We calculate the shear modulus and bulk modulus of 14 crystals of space group P-3m1. We use r2SCAN+D3(BJ) and run the calculations in VASP. The table below shows the results. We list the mean atomic mass for comparison. It comes from the formula, not from the calculations.

| crystal | shear modulus (GPa) | bulk modulus (GPa) | mean atomic mass (u) |
|---|---|---|---|
| Rb2GeF6 | 17.9 | 34 | 39.73 |
| YI | 7.8 | 24 | 107.90 |
| Mg3P2 | 34.0 | 70 | 26.97 |
| K2GeF6 | 20.2 | 39 | 29.42 |
| ZrSeS | 24.9 | 36 | 67.42 |
| Zr2SeS3 | 25.2 | 37 | 59.60 |
| Mg3Sb2 | 21.4 | 49 | 63.29 |
| TaPtSe4 | 25.5 | 42 | 115.32 |
| HfSeS | 26.1 | 37 | 96.51 |
| ZrSi3S8 | 27.2 | 43 | 36.00 |
| SnSeS | 21.4 | 34 | 76.58 |
| TiSeS | 29.1 | 41 | 52.97 |
| Zr2Se3S | 24.2 | 35 | 75.24 |
| Zr3SiS8 | 24.7 | 39 | 46.52 |

Crystals with a higher shear modulus mostly have a higher bulk modulus as well. An exception is HfSeS against Mg3Sb2: HfSeS has the higher shear modulus of the two (26.1 GPa against 21.4 GPa), yet its bulk modulus of 37 GPa is lower than that of Mg3Sb2 (49 GPa).

Mg3P2 has the highest bulk modulus in the table, at 70 GPa. YI has the lowest, at 24 GPa. The series TiSeS 41 GPa, ZrSeS 36 GPa, HfSeS 37 GPa changes one element down a group. The bulk modulus rises at some steps and falls at others.